# Results for crystals of three elements: volume per atom, formation energy, Fermi velocity and density of states near the Fermi level

We ran PBEsol calculations in VASP 6.6.1 for 10 crystals of three elements, and the table shows the resulting volume per atom, formation energy, Fermi velocity and density of states near the Fermi level.

```
crystal     structure  volume per atom (Å³)  formation energy (eV/atom)  mean Fermi velocity (×10⁵ m/s)  DOS within 0.2 eV of the Fermi level (states/eV per atom)
W2GeC            R-3m                 13.31                        0.12                           4.249                                                       0.66
Ta2GeC          P-4m2                 18.46                        0.34                           3.252                                                       0.64
HfNbN2           P3m1                 13.66                       -1.14                           2.839                                                       0.67
NiSiC    half-Heusler                 10.44                        0.79                           4.878                                                       0.28
TaCu2Rh        P4/mmm                 13.56                       -0.01                           2.920                                                       1.02
GaSbP2          P-4m2                 24.22                        0.16                           5.521                                                       0.50
Ag2PdSn       Heusler                 17.32                       -0.11                           9.362                                                       0.35
LiInAg2       Heusler                 17.21                       -0.23                          12.643                                                       0.27
TiNbSi2          R-3m                 16.23                       -0.39                           3.584                                                       0.59
ZnFeTe2         P-3m1                 19.32                       -0.05                           4.428                                                       0.35
```

The formation energy spans from -1.14 eV/atom for HfNbN2 up to 0.79 eV/atom for NiSiC. If you compare Fermi velocity with formation energy row by row, no consistent trend shows up. If you split the table, the 3 crystals that contain carbon come to a mean formation energy of 0.42 eV/atom, compared with -0.25 eV/atom for the rest.